Calculated layer spacing and energy above the bulk of sheets that contain oxygen

For this exercise I calculated the layer spacing and energy above the bulk of 10 sheets that contain oxygen with PBE+D3(BJ), running GPAW, and collected the results in the table below.

| crystal | form | layer spacing (Å) | energy above the bulk (J/m²) |
|---|---|---|---|
| CdSn5O6 | 2 layers | 4.715 | 0.65 |
| MgH2O2 | 5 layers | 4.598 | 0.62 |
| ZrMoTeO8 | 2 layers | 6.321 | 0.51 |
| WMoO4 | 2 layers | 5.018 | 0.48 |
| ZnWO4 | 2 layers | 6.457 | 0.37 |
| HfO2 | 2 layers | 4.718 | 0.36 |
| CoO2 | 2 layers | 4.448 | 0.34 |
| MnCo2O6 | 2 layers | 4.521 | 0.32 |
| SbBrO | 2 layers | 8.249 | 0.31 |
| ZrV2H2O6 | 2 layers | 5.666 | 0.27 |

The energy above the bulk ranges from 0.27 J/m² for ZrV2H2O6 up to 0.65 J/m² for CdSn5O6. Layer spacing does not follow energy above the bulk here in any way I can make out.